**Table of density of states near the Fermi level, volume per atom and density for crystals that contain platinum**

Below are the density of states near the Fermi level, volume per atom and density of 14 crystals that contain platinum. These were computed, not measured. We used PBE+D3(BJ) as run in VASP 6.6.1. We did not calculate the mean atomic mass. We read it off the chemical formula.

| crystal | structure | mean atomic mass (u) | DOS within 0.2 eV of the Fermi level (states/eV per atom) | volume per atom (Å³) | density (g/cm³) |
|---|---|---|---|---|---|
| NbPtTe4 | P2/m | 133.06 | 0.647 | 25.7 | 8.60 |
| NbPtS4 | P2/m | 69.37 | 0.618 | 18.8 | 6.13 |
| ZnPtSb3 | I4mm | 125.15 | 0.513 | 21.3 | 9.75 |
| PtTe | R-3m | 161.34 | 0.480 | 22.3 | 12.00 |
| VPtSe2S2 | C2/m | 78.01 | 0.401 | 18.8 | 6.89 |
| TaPtAs2Cl2 | Pm | 99.46 | 0.288 | 20.7 | 7.96 |
| Pt2Te3 | R-3m | 154.59 | 0.283 | 23.3 | 11.03 |
| HfPtTe2S2 | Pm | 115.48 | 0.192 | 23.1 | 8.31 |
| PtPbS4 | P-3m1 | 88.42 | 0.170 | 20.1 | 7.29 |
| PtSnSe4 | P-3m1 | 104.95 | 0.168 | 22.5 | 7.73 |
| ZrPtSe3S | P3m1 | 92.55 | 0.160 | 21.8 | 7.04 |
| PtSnSe3S | P3m1 | 97.13 | 0.137 | 21.9 | 7.37 |
| HfPt2Se6 | P-3m1 | 115.83 | 0.130 | 21.5 | 8.93 |
| ZrPtSe2S2 | P-3m1 | 84.73 | 0.122 | 21.0 | 6.71 |

PtTe had the highest density in the table, 12.00 g/cm³. NbPtS4 had the lowest, 6.13 g/cm³. We saw a tendency in the table. Where the mean atomic mass was higher, the density was mostly higher too. Compare NbPtTe4 with ZnPtSb3. The mean atomic mass of NbPtTe4 was 133.06 u, that of ZnPtSb3 was 125.15 u. The density came to 8.60 g/cm³ and 9.75 g/cm³. So the density of NbPtTe4 was lower, against the tendency. The volume per atom of NbPtTe4 was 25.7 Å³. For ZnPtSb3 it was 21.3 Å³. That difference explained the result. NbPtTe4 had the heavier atoms but was still the less dense of the two, because density is mass per atom over volume per atom.